Below are elastic constant C11, volume per atom and elastic constant C33 of 17 crystals that contain niobium, calculated with r2SCAN using the unnamed code.

| crystal | structure | C11 (GPa) | volume per atom (Å³) | C33 (GPa) |
|---|---|---|---|---|
| LiNbBr3 | P6_3/mmc | 35 | 32.96 | 48 |
| HfNbSi2 | R-3m | 217 | 17.94 | 185 |
| NbP | WC type | 277 | 16.02 | 409 |
| NbIrRu2 | P4/mmm | 443 | 14.61 | 429 |
| NbAlMoC | P-6m2 | 343 | 13.89 | 319 |
| Rb2KTa2NbO9 | P3m1 | 249 | 13.19 | 253 |
| NbVC | P3m1 | 428 | 12.50 | 433 |
| NbSiC2 | P6_3mc | 383 | 12.33 | 336 |
| Zr2HfNbN4 | I-4m2 | 599 | 11.60 | 600 |
| Hf2NbCN2 | P-3m1 | 518 | 11.59 | 482 |
| NbC | NiAs type | 565 | 11.22 | 597 |
| TaNb2C3 | P-3m1 | 603 | 11.21 | 567 |
| ZrHfNb2N4 | P-6m2 | 545 | 11.20 | 600 |
| Zr2TiNbN4 | P4/mmm | 571 | 11.15 | 564 |
| HfTaNb2N4 | P-6m2 | 610 | 10.85 | 655 |
| TaNb2N3 | R32 | 630 | 10.83 | 828 |
| Nb2WCN2 | P-6m2 | 576 | 10.83 | 682 |

A higher elastic constant C33 usually goes with a higher elastic constant C11. ZrHfNb2N4 breaks the pattern relative to TaNb2C3, with a higher elastic constant C33 (600 GPa vs 567 GPa) but a lower elastic constant C11 (545 GPa vs 603 GPa). TaNb2N3 tops the table in elastic constant C11 with 630 GPa, while LiNbBr3 sits at the bottom with 35 GPa. Split the table: the 7 crystals that contain nitrogen average 578 GPa in elastic constant C11, the others 354 GPa.